Electron affinity, minimum direct gap and ionisation energy for films with (10-10) faces

The table lists the electron affinity, minimum direct gap and ionisation energy of 18 films with (10-10) faces, calculated with SCAN in VASP. Before these calculations, all structures had been relaxed with PBEsol.

| crystal | crystal structure | film | electron affinity (eV) | minimum direct gap (eV) | ionisation energy (eV) |
|---|---|---|---|---|---|
| Mg2ZnO3(10-10) | P-3m1 | 10.4 Å | 3.7 | 0.33 | 4.041 |
| Ge(10-10) | P6_3/mmc | 13.9 Å, H-capped | 3.7 | 0.69 | 4.367 |
| SiGe(10-10) | wurtzite | 16.9 Å, H-capped | 3.6 | 0.86 | 4.486 |
| Al5InSeC3S2(10-10) | – | 10 Å, In at the surface | 3.5 | 1.18 | 4.679 |
| AlSb(10-10) | wurtzite | 15.1 Å | 3.8 | 1.27 | 5.006 |
| CdPbS2(10-10) | R-3m | 5.8 Å | 3.8 | 1.46 | 5.242 |
| Al6SbAs5(10-10) | P31m | 18.3 Å | 3.8 | 1.68 | 5.366 |
| Al5GaSeC3S2(10-10) | – | 10 Å, Ga at the surface | 3.4 | 1.72 | 5.155 |
| BP(10-10) | wurtzite | 11.0 Å | 4.5 | 1.80 | 5.235 |
| HgS(10-10) | P3_221 | 11.9 Å | 4.4 | 1.84 | 6.175 |
| ScAl5SeC3S2(10-10) | – | 10 Å, Sc at the surface | 1.7 | 1.86 | 3.456 |
| Al6SeC3S2(10-10) | – | 10 Å, Al at the surface | 3.1 | 1.86 | 4.930 |
| AlAs(10-10) | wurtzite | 6.9 Å | 3.8 | 2.06 | 5.638 |
| AlN(10-10) | wurtzite | 16.2 Å | 2.7 | 3.31 | 5.876 |
| SiC(10-10) | wurtzite | 16.0 Å, H-capped | 2.2 | 3.33 | 5.135 |
| LiIO3(10-10) | P6_3 | 18.7 Å | 2.9 | 3.89 | 6.757 |
| KTlCl2(10-10) | P-3m1 | 15.0 Å | 2.3 | 4.13 | 6.391 |
| BN(10-10) | – | 9 Å, B at the surface | 2.4 | 5.17 | 6.597 |

Across the table the ionisation energy ranges from 3.456 eV for ScAl5SeC3S2(10-10) to 6.757 eV for LiIO3(10-10). The ionisation energy mostly follows the minimum direct gap. A crystal whose minimum direct gap is larger usually also has a higher ionisation energy.

Compare ScAl5SeC3S2(10-10) and AlSb(10-10): the minimum direct gap of ScAl5SeC3S2(10-10) is larger (1.86 eV against 1.27 eV), while its ionisation energy of 3.456 eV is lower than the 5.006 eV of AlSb(10-10). A further case is Al6SeC3S2(10-10) against CdPbS2(10-10): minimum direct gap of 1.86 eV for Al6SeC3S2(10-10) and 1.46 eV for CdPbS2(10-10), so Al6SeC3S2(10-10) has the larger minimum direct gap, whereas the ionisation energy of Al6SeC3S2(10-10) is lower (4.930 eV against 5.242 eV). Similar minimum direct gaps do not imply similar ionisation energies: HgS(10-10) and ScAl5SeC3S2(10-10) have minimum direct gaps of 1.84 eV and 1.86 eV but ionisation energies of 6.175 eV and 3.456 eV. Among the 4 crystals that contain selenium, the ionisation energy averages 4.555 eV. The other crystals average 5.451 eV.